# A table of minimum optical phonon frequency, maximum zone-centre phonon frequency without LO shift, volume per atom and density for crystals that contain antimony

Below you will find 9 crystals that contain antimony. Their minimum optical phonon frequency, maximum zone-centre phonon frequency without LO shift, volume per atom and density were calculated with MACE-MPA-0, and MACE 0.3.16 was the program used.

```
crystal             min. optical phonon at Γ (cm⁻¹)  max. phonon at Γ, no LO shift (cm⁻¹)  volume per atom (Å³)  density (g/cm³)
Al5Sb2P3 (R3m)                                   46                                   426                 23.90             3.27
Al4Sb3As (P-43m)                                 71                                   302                 28.10             4.05
Al3In2Sb4As (R3m)                                28                                   293                 30.86             4.69
GaAlSb2 (Pmc2_1)                                 45                                   286                 29.81             4.74
BaCo2SbAsO8 (R3)                                 44                                   831                 14.90             4.97
GeSb2Se4 (I-4m2)                               −105                                   142                 26.50             5.66
Ca2TaSbO6 (I4/m)                               −183                                   771                 13.99             5.68
Sn5Sb (Cm)                                       29                                   114                 28.47             6.95
Cu3Au3Sn5Sb (P3m1)                               28                                   201                 21.75             9.52
```

The highest density belongs to Cu3Au3Sn5Sb, at 9.52 g/cm³. At the other end sits Al5Sb2P3, whose density of 3.27 g/cm³ is the lowest in the table. As a general pattern, the density tends to be lower where the minimum optical phonon frequency is higher. Some crystals may not follow it. Exceptions do occur, such as BaCo2SbAsO8 compared with Al3In2Sb4As. With 44 cm⁻¹ against 28 cm⁻¹, BaCo2SbAsO8 has the higher minimum optical phonon frequency, but its density (4.97 g/cm³) is higher than that of Al3In2Sb4As (4.69 g/cm³). Splitting the table into two groups helps. Those that contain aluminium, 4 crystals in all, average 4.19 g/cm³ in density, compared with 6.56 g/cm³ for the rest.

Look for negative numbers in the table of phonon frequencies. Each one marks an imaginary frequency, and an imaginary frequency means the structure is not stable in this form.